Listed below are the volume per atom and density of 11 elemental crystals, as calculated using SG4 and the VASP 6.6.1 code.

| crystal | structure | volume per atom (Å³) | density (g/cm³) |
|---|---|---|---|
| Pt | Cmcm | 15.08 | 21.49 |
| Pd | hcp | 14.59 | 12.12 |
| Ti | P6/mmm | 16.53 | 4.81 |
| Sn | I4_1/amd | 26.57 | 7.42 |
| Ti | hcp | 16.76 | 4.74 |
| W | bcc | 15.75 | 19.39 |
| Re | hcp | 14.56 | 21.24 |
| Os | hcp | 13.88 | 22.76 |
| Ag | fcc | 16.67 | 10.75 |
| Au | bcc | 16.94 | 19.30 |
| Ag | bcc | 16.78 | 10.67 |

The density tends to be lower where the volume per atom is larger, although the trend is not strict. One departure from the trend involves Au and Ti (P6/mmm): Au has the larger volume per atom of the two (16.94 Å³ versus 16.53 Å³) but the higher density (19.30 g/cm³ versus 4.81 g/cm³). The higher density of Au relative to Ti (P6/mmm), despite its larger volume per atom, follows from its heavier atoms: the mean atomic mass is 197 u for Au and 48 u for Ti (P6/mmm). Density being the ratio of mean atomic mass to volume per atom, no further explanation is needed.